We report the calculated Poisson's ratio and band gap of 10 crystals of space group P4/mmm that contain oxygen. All values come from PBEsol runs in VASP 6.6.1.

\begin{tabular}{lrr}
\hline
crystal & Poisson's ratio & band gap (eV) \\
\hline
CaMgO2 & 0.212 & 3.228 \\
Sr2SeO & 0.227 & 1.885 \\
Mg3ZnO4 & 0.230 & 2.549 \\
BaSr2Hf3O9 & 0.248 & 3.599 \\
Rb2NaAuO & 0.255 & 0.560 \\
BaNaNb2O6 & 0.265 & 0.000 \\
BaPdO2 & 0.277 & 0.000 \\
LiNiO2 & 0.279 & 0.000 \\
ZrPbSeO2 & 0.294 & 0.903 \\
WS2O & 0.302 & 0.000 \\
\hline
\end{tabular}

The highest Poisson's ratio belongs to WS2O (0.302), the lowest to CaMgO2 (0.212). Crystals with a higher Poisson's ratio tend to have a smaller band gap. ZrPbSeO2 departs from this trend: its Poisson's ratio of 0.294 exceeds the 0.265 of BaNaNb2O6, yet its band gap of 0.903 eV is larger than the 0.000 eV of BaNaNb2O6.

Not all of these crystals are known to be synthesisable, and calculations alone cannot settle the question. Some exist only on paper.